The table lists the densities of states near the Fermi level of 12 crystals of four elements, calculated with WC in SIESTA. We use crystal structures that r2SCAN relaxed beforehand. We take the mean atomic mass from the chemical formula. No calculation is needed for it.

```json
[
  {"crystal": "Hg4PbSe2S3 (I4mm)", "mean atomic mass (u)": 126.4, "DOS within 0.2 eV of the Fermi level (states/eV per atom)": 0.300},
  {"crystal": "InNiAg2Au (R3m)", "mean atomic mass (u)": 117.2, "DOS within 0.2 eV of the Fermi level (states/eV per atom)": 0.448},
  {"crystal": "GaIn4Bi2P3 (Imm2)", "mean atomic mass (u)": 104.0, "DOS within 0.2 eV of the Fermi level (states/eV per atom)": 0.086},
  {"crystal": "Pd3Pt2Si3Ge2 (P3m1)", "mean atomic mass (u)": 93.9, "DOS within 0.2 eV of the Fermi level (states/eV per atom)": 0.401},
  {"crystal": "HfTaNbC3 (Imm2)", "mean atomic mass (u)": 81.4, "DOS within 0.2 eV of the Fermi level (states/eV per atom)": 0.295},
  {"crystal": "LaCuPO (R-3m)", "mean atomic mass (u)": 62.4, "DOS within 0.2 eV of the Fermi level (states/eV per atom)": 0.473},
  {"crystal": "LaNiBN (P4/nmm)", "mean atomic mass (u)": 55.6, "DOS within 0.2 eV of the Fermi level (states/eV per atom)": 0.424},
  {"crystal": "CoNi3Si2Ge2 (Pm)", "mean atomic mass (u)": 54.6, "DOS within 0.2 eV of the Fermi level (states/eV per atom)": 0.310},
  {"crystal": "ZrTiNbN3 (Imm2)", "mean atomic mass (u)": 45.7, "DOS within 0.2 eV of the Fermi level (states/eV per atom)": 0.389},
  {"crystal": "Sr2TiNbO6 (P4/mmm)", "mean atomic mass (u)": 41.2, "DOS within 0.2 eV of the Fermi level (states/eV per atom)": 0.210},
  {"crystal": "Li2NbBiO6 (P4/m)", "mean atomic mass (u)": 41.2, "DOS within 0.2 eV of the Fermi level (states/eV per atom)": 0.048},
  {"crystal": "Ti2VSiC4 (P3m1)", "mean atomic mass (u)": 27.9, "DOS within 0.2 eV of the Fermi level (states/eV per atom)": 0.452}
]
```

The lowest density of states near the Fermi level belongs to Li2NbBiO6 (0.048 states/eV per atom), the highest density of states near the Fermi level to LaCuPO (0.473 states/eV per atom). Knowing the density of states near the Fermi level of a crystal in this table tells us little about its mean atomic mass. Although the density of states near the Fermi level of InNiAg2Au (0.448 states/eV per atom) almost equals that of Ti2VSiC4 (0.452 states/eV per atom), their mean atomic masses differ clearly: 117.2 u against 27.9 u. Crystals that contain niobium, 4 in this table, reach a mean density of states near the Fermi level of 0.235 states/eV per atom, while the others average 0.362 states/eV per atom.